**A table of crystals of space group I4/mmm that contain oxygen with density and mean nearest-neighbour distance**

The density and mean nearest-neighbour distance below are computed values. We got them with SevenNet-0 in SevenNet 0.13.0, for 14 crystals of space group I4/mmm that contain oxygen. Everything is calculated except the mean atomic mass. That one you read off the formula.

| crystal | density (g/cm³) | mean atomic mass (u) | mean nearest-neighbour distance (Å) |
|---|---|---|---|
| Ba3SO2 | 5.0 | 79 | 2.74 |
| Ba4SrO5 | 5.6 | 72 | 2.68 |
| La2TeO2 | 6.4 | 87 | 2.63 |
| Sr2Ti2Bi2OF2 | 6.6 | 83 | 2.47 |
| Sr2Ti2Sb2OF2 | 5.2 | 63 | 2.44 |
| Sr2Ti2As2OF2 | 4.8 | 53 | 2.39 |
| Sr2Ti2P2OF2 | 4.3 | 43 | 2.34 |
| Na5In3O4 | 4.1 | 44 | 2.30 |
| Ba2ZrO4 | 5.8 | 61 | 2.28 |
| KLaZrSnO6 | 5.7 | 48 | 2.22 |
| RbKLa2Sn4O12 | 6.4 | 53 | 2.21 |
| Ba4ZrHfTi2O12 | 6.5 | 55 | 2.20 |
| Zr2NbO6 | 6.2 | 41 | 2.20 |
| Mg4CuO5 | 4.2 | 24 | 2.12 |

Now compare the mean nearest-neighbour distance with the mean atomic mass. A larger mean nearest-neighbour distance mostly comes with a higher mean atomic mass. The trend isn't perfect. Compare Sr2Ti2P2OF2 with Ba4ZrHfTi2O12. Mean nearest-neighbour distance: 2.34 Å and 2.20 Å. Mean atomic mass: 43 u and 55 u. So Sr2Ti2P2OF2 has the larger mean nearest-neighbour distance, but its mean atomic mass is lower.